### Elastic constant C12, minimum direct gap and elastic constant C44 across crystals that contain oxygen

For 13 crystals that contain oxygen we have calculated the elastic constant C12, minimum direct gap and elastic constant C44 with PBEsol, using VASP, and the results are collected in the following table.

| crystal | structure | C12 (GPa) | minimum direct gap (eV) | C44 (GPa) |
|---|---|---|---|---|
| Sc2O3 | R-3c | 161.14 | 4.3 | 88 |
| SrO | rock salt | 48.13 | 3.2 | 55 |
| ZrCdO3 | R3c | 159.84 | 2.6 | 70 |
| MgGeO2 | R-3m | 78.73 | 1.4 | 55 |
| Mg2TiSiO6 | R3 | 153.10 | 3.5 | 90 |
| Na2NbBiO6 | R3 | 70.21 | 1.6 | 67 |
| Mg4SiGeO8 | P3m1 | 76.50 | 3.9 | 71 |
| Y2SeO2 | P-3m1 | 85.60 | 2.4 | 78 |
| SrLaTiAlO6 | F-43m | 123.22 | 2.9 | 131 |
| SiO2 | P4_2/mnm | 200.49 | 5.3 | 242 |
| TlTcO4 | I4_1/a | 22.38 | 2.3 | 11 |
| MgIr2O4 | spinel | 156.22 | 1.0 | 40 |
| La2Zr2O7 | Fd-3m | 115.16 | 3.9 | 92 |

In most cases, a crystal with a higher elastic constant C44 also has a larger minimum direct gap, though this should be read as a tendency rather than a strict rule. Looking closely, SrLaTiAlO6 and Mg4SiGeO8 do not fit the pattern. The elastic constant C44 is 131 GPa for SrLaTiAlO6 and 71 GPa for Mg4SiGeO8, while the minimum direct gap is 2.9 eV for SrLaTiAlO6 and 3.9 eV for Mg4SiGeO8, so the minimum direct gap of SrLaTiAlO6 is smaller. Averaging over the 3 crystals that contain silicon, we obtain a minimum direct gap of 4.2 eV, whereas the rest of the table gives 2.6 eV. The minimum direct gap is largest for SiO2, where it reaches 5.3 eV, and smallest for MgIr2O4, where it comes to 1.0 eV.